For 9 crystals that contain titanium, the net spin moment per atom, density of states near the Fermi level and degree of spin polarisation near the Fermi level were calculated at the PW91 level in FLEUR. The results are tabulated below. The geometries used were taken from prior relaxations with PBEsol. No calculation was needed for the mean atomic mass, which followed from the formula.

\begin{tabular}{lrrrrr}
\hline
crystal & structure & mean atomic mass (u) & net moment per atom (μB) & DOS within 0.2 eV of the Fermi level (states/eV per atom) & degree of spin polarisation (\%) \\
\hline
TiFe2BiO6 & R3 & 46.5 & 0.01 & 0.7 & 19.9 \\
ZrTi2VN4 & P2/m & 36.7 & 0.10 & 0.4 & 2.2 \\
TiAu2 & I4/mmm & 147.3 & 0.11 & 0.6 & 40.4 \\
TiVCN & P3m1 & 31.2 & 0.14 & 0.8 & 16.5 \\
TiVO4 & Cmmm & 27.1 & 0.17 & 0.5 & 99.0 \\
CaTiCd4Sb4 & P2/m & 102.5 & 0.18 & 0.4 & 76.2 \\
TiMnSi2 & Pmn2\_1 & 39.7 & 0.23 & 0.5 & 47.4 \\
TiAu & CsCl type & 122.4 & 0.43 & 1.3 & 25.6 \\
TiCrN2 & P4/mmm & 32.0 & 0.60 & 0.3 & 13.7 \\
\hline
\end{tabular}

The net spin moment per atom ranged from 0.01 μB for TiFe2BiO6 to 0.60 μB for TiCrN2. The density of states near the Fermi level did not follow the net spin moment per atom in any evident way.